In VASP 6.6.1, we ran r2SCANh calculations on 9 point defects in crystals that contain oxygen. The table holds the resulting maximum atomic spin moment and maximum gap near the Fermi level. The structures used here come from an earlier relaxation with PBE, not with the method of the present calculations.

```
crystal    crystal structure                             defect  max. spin moment of an atom (μB)  max. gap near the Fermi level (eV)
MgZnO2                  R-3m          N-doped, cell of 28 atoms                             0.404                                 2.8
NaLaSeO                  R3m         As-doped, cell of 52 atoms                             0.339                                 1.5
LaScNb2O8                I-4  Cu interstitial, cell of 25 atoms                             0.584                                 1.9
CeO2                fluorite                              25% N                             0.580                                 0.6
TiSiO4                    C2                            12.5% F                             0.488                                 4.1
Ba2ScTaO6               Amm2                            16.7% P                             0.362                                 0.6
ZrTiPb2O6               Pmm2                            8.33% N                             0.524                                 1.5
CdAl2O4               spinel       Al vacancy, cell of 27 atoms                             0.412                                 2.4
ZnCdSnO4              Pmc2_1                            6.25% N                             0.627                                 0.9
```

The maximum atomic spin moment and the maximum gap near the Fermi level vary here without any evident relation to each other. The maximum atomic spin moment ranges from 0.339 μB for As-doped NaLaSeO to 0.627 μB for ZnCdSnO4 with 6.25% N.